This table contains calculated values of the defect formation energy and density of states near the Fermi level for 10 hydrogen interstitials. The calculations were made with PBEsol in Quantum ESPRESSO 7.5.

| crystal | crystal structure | defect | defect formation energy (eV) | DOS within 0.4 eV of the Fermi level (states/eV per atom) |
|---|---|---|---|---|
| RhO2 | P4_2/mnm | H interstitial, cell of 25 atoms | -0.734 | 0.5 |
| Y2NiRu3 | R-3m | H interstitial, cell of 25 atoms | 0.011 | 0.9 |
| TiSi | Pnma | H interstitial, cell of 33 atoms | -0.033 | 0.4 |
| Zr | fcc | H interstitial, cell of 28 atoms | -0.787 | 1.4 |
| WSi2 | I4/mmm | H interstitial, cell of 28 atoms | 1.428 | 0.1 |
| TaN | NiAs type | H interstitial, cell of 37 atoms | 1.294 | 0.3 |
| YSc2N3 | P-3m1 | H interstitial, cell of 25 atoms | 0.471 | 0.1 |
| CoNi3 | Cu3Au type | H interstitial, cell of 33 atoms | 0.013 | 1.3 |
| ZnPd | P4/mmm | H interstitial, cell of 33 atoms | 0.667 | 0.2 |
| BaSrCa8 | P4/m | H interstitial, cell of 31 atoms | -0.693 | 1.2 |

- Crystals with a higher density of states near the Fermi level tend to have a lower defect formation energy.
- The H interstitial in CoNi3 does not follow this tendency. Compared with the H interstitial in RhO2, it has the higher density of states near the Fermi level (1.3 states/eV per atom against 0.5 states/eV per atom), but the higher defect formation energy (0.013 eV against -0.734 eV).
- The H interstitial in TaN and the H interstitial in YSc2N3 also run counter to the tendency, since for the H interstitial in TaN a higher density of states near the Fermi level (0.3 states/eV per atom vs. 0.1 states/eV per atom for the H interstitial in YSc2N3) is accompanied by a higher defect formation energy (1.294 eV vs. 0.471 eV for the H interstitial in YSc2N3).

With atoms exchanged with the pure elements as reference, the energies of the neutral defects are given.